Crystals that contain tungsten: mean nearest-neighbour distance and formation energy

The table lists the mean nearest-neighbour distance and formation energy of 15 crystals that contain tungsten, calculated with PBEsol in VASP. The mean atomic mass was not a result of the calculations. It followed directly from the formula.

```
crystal,mean nearest-neighbour distance (Å),mean atomic mass (u),formation energy (eV/atom)
Li2ZrWO6 (P4/m),2.02,38.49,-2.52
WMoO4 (Pnc2),1.99,57.30,-2.02
TiAl3Ni3W (R3m),2.47,61.09,-0.32
ZrHfW2N4O4 (P1),1.98,63.12,-1.86
InWO3 (cubic perovskite),2.15,69.33,-1.64
HfWO4 (Pc),2.04,71.05,-2.65
NbWAsP3 (Cm),2.44,74.10,-0.54
VW2CN2 (P3m1),2.13,76.44,-0.60
VW2Si3 (Cm),2.47,83.81,-0.31
SrHf2W2S6 (P4/mmm),2.50,91.33,-1.05
Co5W2Mo (Cmmm),2.53,94.79,0.03
WSiGe (P4/mmm),2.63,94.85,-0.21
CoWGe (P-62m),2.40,105.13,-0.01
W3SnC (Pm-3m),2.27,136.45,0.35
Ag3Ir3W4Mo2 (Pm),2.71,152.29,0.20
```

Of all entries, the mean nearest-neighbour distance of Ag3Ir3W4Mo2 was largest (2.71 Å), and that of ZrHfW2N4O4 was smallest (1.98 Å). A higher formation energy generally went together with a larger mean nearest-neighbour distance. Against this tendency, the mean nearest-neighbour distance of W3SnC (2.27 Å) was smaller than that of SrHf2W2S6 (2.50 Å), even though its formation energy was higher (0.35 eV/atom against −1.05 eV/atom). ZrHfW2N4O4 also departed from the tendency when compared with HfWO4. Its formation energy was higher (−1.86 eV/atom against −2.65 eV/atom), but its mean nearest-neighbour distance was smaller (1.98 Å against 2.04 Å).